Computed degree of spin polarisation near the Fermi level, maximum atomic spin moment and maximum zone-centre phonon frequency without LO shift in crystals of two elements

The table below lists the degree of spin polarisation near the Fermi level, maximum atomic spin moment and maximum zone-centre phonon frequency without LO shift of 7 crystals of two elements, which I calculated with PBEsol in VASP 6.6.1.

| crystal | degree of spin polarisation (%) | max. spin moment of an atom (μB) | max. phonon at Γ, no LO shift (cm⁻¹) |
|---|---|---|---|
| CrSn2 (P6_422) | 12 | 2.7 | 189.7 |
| Ni2Pt (I4/mmm) | 65 | 0.7 | 262.5 |
| TiCu (Pmma) | 1 | 0.2 | 276.0 |
| SmCd (CsCl type) | 87 | 5.5 | 109.2 |
| MnSe (zinc blende) | 39 | 4.3 | 209.5 |
| CoCu3 (Pmm2) | 55 | 1.4 | 274.8 |
| NbFe3 (Fm-3m) | 2 | 2.5 | 247.5 |

- On the whole, crystals with a larger maximum atomic spin moment have a lower maximum zone-centre phonon frequency without LO shift, though the rule is not strict.
- Compare MnSe and CrSn2. The maximum atomic spin moment is 4.3 μB for MnSe and 2.7 μB for CrSn2, the maximum zone-centre phonon frequency without LO shift 209.5 cm⁻¹ and 189.7 cm⁻¹. Here the crystal with the larger maximum atomic spin moment has the higher maximum zone-centre phonon frequency without LO shift, contrary to the trend.
- Of the crystals in the table, TiCu has the highest maximum zone-centre phonon frequency without LO shift (276.0 cm⁻¹) and SmCd the lowest (109.2 cm⁻¹).